The table lists the density of states near the Fermi level, change in volume per atom and distance to the site's neighbours of 7 point defects in crystals that contain hafnium. All values were calculated with PBE in Quantum ESPRESSO 7.5.

```
crystal	crystal structure	defect	DOS within 0.4 eV of the Fermi level (states/eV per atom)	change in volume (%)	mean distance to neighbours (Å)
HfIrSi2	Pmn2_1	As-doped, cell of 32 atoms	0.402	0.882	2.720
ZrHf2CN	R3m	25% B	0.524	1.231	2.332
HfTi2MoN4	P3m1	Nb-doped, cell of 32 atoms	0.494	-0.598	2.237
HfTiH4	R-3m	25% Zr	0.396	0.646	2.042
Hf3TiN4	I4/mmm	C-doped, cell of 32 atoms	0.348	0.458	2.212
Hf2CuSb3	P-4m2	Mg-doped, cell of 24 atoms	0.522	1.561	2.972
HfTiC	R3m	25% P, +0.5% biaxial strain in the (0001) plane	0.663	2.252	2.395
```

HfTiC with 25% P has the highest density of states near the Fermi level, with 0.663 states/eV per atom. C-doped Hf3TiN4 has the lowest, with 0.348 states/eV per atom. Crystals with a higher density of states near the Fermi level mostly have a larger change in volume per atom as well. Compare Nb-doped HfTi2MoN4 with HfTiH4 with 25% Zr. Nb-doped HfTi2MoN4 has a density of states near the Fermi level of 0.494 states/eV per atom, HfTiH4 with 25% Zr one of 0.396 states/eV per atom. Still, Nb-doped HfTi2MoN4 has a smaller change in volume per atom, with -0.598 % against 0.646 %.